We calculated the band gap, electron affinity and ionisation energy of 15 films that contain germanium with LDA, using SIESTA. The results are shown in the table below. The crystal structures used here were relaxed beforehand with a different method, PBEsol.

```
crystal,crystal structure,film,band gap (eV),electron affinity (eV),ionisation energy (eV)
GeO2(101),rutile,7.3 Å,1.59,5.9,7.4
Ge15P2N18(0001),–,"8 Å, P at the surface",0.87,5.0,5.8
ZnGeP2(110),I-42d,7.7 Å,0.58,4.8,5.3
SiGeP2(010),Cm,3.5 Å,0.50,4.6,5.1
MgGeO3(11-20),R-3,5.0 Å,2.57,4.5,7.1
Ge15Sb2N18(0001),–,"8 Å, Sb at the surface",0.71,4.5,5.2
ZnGeAsP(11-20),R3m,3.9 Å,1.14,4.4,5.6
GeSe(11-20),R3m,9.8 Å,0.59,4.4,5.0
SiGe5C6(10-10),P31m,14.3 Å,0.33,4.4,4.7
Ge2TeS(010),Cm,8.0 Å,0.75,4.2,5.0
SiGe3(10-10),P6_3mc,"13.7 Å, H-capped",0.61,3.8,4.4
Si5Ge(100),I-4m2,"7.8 Å, H-capped",1.12,3.6,4.8
LiGaGe(11-20),P6_3mc,4.2 Å,0.21,3.5,3.7
Si2Ge(11-20),P-3m1,"5.8 Å, H-capped",1.41,3.4,4.8
Si2GeSn(11-20),R3m,"4.1 Å, H-capped",1.99,3.1,5.1
```

Of all the crystals in the table, GeO2(101) has the largest electron affinity, at 5.9 eV, and Si2GeSn(11-20) has the smallest electron affinity, at 3.1 eV. There is a tendency in the table: where the ionisation energy is higher, the electron affinity is usually larger as well. It is a tendency, not a strict law, so some crystals may not follow it. One exception is given by Si2GeSn(11-20) and SiGe5C6(10-10), with values of ionisation energy of 5.1 eV and 4.7 eV and values of electron affinity of 3.1 eV and 4.4 eV. Here the crystal with the higher ionisation energy, Si2GeSn(11-20), has the smaller electron affinity. We find another exception in ZnGeAsP(11-20) and SiGeP2(010). Although the ionisation energy is higher for ZnGeAsP(11-20) (5.6 eV) than for SiGeP2(010) (5.1 eV), the electron affinity of ZnGeAsP(11-20), 4.4 eV, is smaller than that of SiGeP2(010), which is 4.6 eV. It is instructive to compare GeSe(11-20) with Si2GeSn(11-20). Their ionisation energy is almost the same (5.0 eV and 5.1 eV), yet the electron affinity is 4.4 eV for GeSe(11-20) and 3.1 eV for Si2GeSn(11-20). If we pick out the 6 crystals that contain silicon, their mean electron affinity comes to 3.8 eV. The others have a mean electron affinity of 4.6 eV.